Calculated lattice parameter a, minimum optical phonon frequency, density and minimum direct gap of crystals of space group P-4m2 that contain chlorine

We calculated the lattice parameter a, minimum optical phonon frequency, density and minimum direct gap of 6 crystals of space group P-4m2 that contain chlorine with PBE, using the unnamed plane-wave code. The results are given in the table.

```
crystal        a (Å)  min. optical phonon at Γ (cm⁻¹)  density (g/cm³)  minimum direct gap (eV)
Cs2Cd2I3Cl3   5.7145                           -71.12             4.34                      0.8
Cs2Ge2I3Cl3   5.7550                          -181.02             3.96                      0.8
Cs2Sn2I3Cl3   6.0282                          -132.40             3.78                      0.8
Cs2Pb2I3Cl3   6.0982                           -84.64             4.25                      1.9
Cs2Sr2I3Cl3   6.1293                           -25.18             3.34                      4.0
Cs3RbPt2Cl12  7.4336                            30.93             3.72                      2.0
```

At 7.4336 Å, the lattice parameter a of Cs3RbPt2Cl12 is the largest in the set. The lattice parameter a of Cs2Cd2I3Cl3 is the smallest, at 5.7145 Å. There is a tendency for the minimum direct gap to increase with the lattice parameter a. The tendency does not hold for Cs3RbPt2Cl12 and Cs2Sr2I3Cl3. Although the lattice parameter a of Cs3RbPt2Cl12 is larger (7.4336 Å against 6.1293 Å), its minimum direct gap is smaller (2.0 eV against 4.0 eV). Replacing one element by the next in its group raises the lattice parameter a each time: Cs2Ge2I3Cl3 5.7550 Å, Cs2Sn2I3Cl3 6.0282 Å, Cs2Pb2I3Cl3 6.0982 Å. The table lists imaginary frequencies as negative numbers. Where one appears, the structure is unstable as given.